I used GPAW with PW91 to calculate the minimum direct gap and mean nearest-neighbour distance of the 8 crystals that contain iodine in this table.

| crystal | structure | minimum direct gap (eV) | mean nearest-neighbour distance (Å) |
|---|---|---|---|
| RbI | CsCl type | 3.593 | 3.8786 |
| TlI | CsCl type | 2.029 | 3.6909 |
| Cs4I3Br | Im-3m | 3.776 | 3.9806 |
| CsI | CsCl type | 3.801 | 4.0326 |
| Cs2SnI6 | Fm-3m | 0.215 | 3.2069 |
| LiNiIO6 | P312 | 1.227 | 1.9365 |
| NaI | rock salt | 3.600 | 3.2629 |
| KI | CsCl type | 3.627 | 3.7510 |

Of all entries, CsI comes out with the largest mean nearest-neighbour distance (4.0326 Å). The smallest mean nearest-neighbour distance is that of LiNiIO6, at 1.9365 Å. As a rule in this table, a larger mean nearest-neighbour distance goes together with a larger minimum direct gap. One pair that does not fit is RbI (mean nearest-neighbour distance 3.8786 Å, minimum direct gap 3.593 eV) and NaI (mean nearest-neighbour distance 3.2629 Å, minimum direct gap 3.600 eV). The mean nearest-neighbour distance of RbI is larger, and still its minimum direct gap is smaller. The mean nearest-neighbour distance is almost equal for TlI and KI, 3.6909 Å against 3.7510 Å, yet the minimum direct gap differs clearly, 2.029 eV against 3.627 eV.